The table below lists 15 point defects in crystals that contain sulfur with their distance to the site's neighbours, change in volume per atom and substitution energy, all calculated with PET-OMat-S in UPET.

| crystal | crystal structure | defect | mean distance to neighbours (Å) | change in volume (%) | substitution energy (eV) |
|---|---|---|---|---|---|
| HfSiS | P4/nmm | Pb-doped, −1% biaxial strain in the (001) plane, cell of 24 atoms | 2.88 | 3.615 | 5.06 |
| LiHS | Ama2 | Pb-doped, cell of 48 atoms | 2.88 | 3.536 | 2.69 |
| CdAg2SiS4 | Pmn2_1 | Sb-doped, cell of 32 atoms | 2.50 | 3.181 | 2.31 |
| LiAlS2 | R3m | Sn-doped, cell of 28 atoms | 2.66 | 3.670 | 2.10 |
| LaCuSO | P4/nmm | Sb-doped, cell of 32 atoms | 2.58 | 2.599 | 2.07 |
| ZnCu2SiS4 | Pmn2_1 | Ga-doped, cell of 32 atoms | 2.37 | 0.222 | 1.08 |
| Ni3Pb2S2 | R-3m | Fe-doped, cell of 28 atoms | 2.20 | 0.129 | 0.64 |
| GeSnTeS | R3m | P-doped, cell of 28 atoms | 2.50 | -2.955 | 0.53 |
| NiCuS2 | P3m1 | Pt-doped, cell of 36 atoms | 2.35 | 1.184 | 0.40 |
| ZnGa2S4 | I-4 | Cd-doped, cell of 35 atoms | 2.55 | 1.757 | 0.38 |
| Zn2SeS | P6_3mc | Al-doped, cell of 32 atoms | 2.40 | 0.230 | 0.23 |
| Cd3TeSeS | P3m1 | Zn-doped, cell of 36 atoms | 2.53 | -1.205 | 0.12 |
| Cd4Se3S | P-43m | Al-doped, cell of 32 atoms | 2.42 | -1.135 | -0.36 |
| CuS2 | Pa-3 | Ni-doped, cell of 24 atoms | 2.35 | -1.175 | -0.61 |
| Pb2TeS | R-3m | Cl-doped, cell of 28 atoms | 3.24 | 1.524 | -0.81 |

For the substitution energy, the two extremes are Pb-doped HfSiS, at 5.06 eV, and Cl-doped Pb2TeS, at -0.81 eV. There is a general tendency for the change in volume per atom to be larger in crystals whose substitution energy is higher. Compare P-doped GeSnTeS with Cl-doped Pb2TeS. Although the substitution energy of P-doped GeSnTeS (0.53 eV) is higher than that of Cl-doped Pb2TeS (-0.81 eV), the change in volume per atom of P-doped GeSnTeS (-2.955 %) is smaller than that of Cl-doped Pb2TeS (1.524 %). Likewise, Ga-doped ZnCu2SiS4 and Cd-doped ZnGa2S4 do not follow the tendency. With 1.08 eV, the substitution energy of Ga-doped ZnCu2SiS4 is higher than the 0.38 eV of Cd-doped ZnGa2S4, but its change in volume per atom of 0.222 % is smaller than the 1.757 % found for Cd-doped ZnGa2S4. The mean substitution energy is 2.82 eV among the 3 crystals that contain silicon and 0.61 eV among the rest.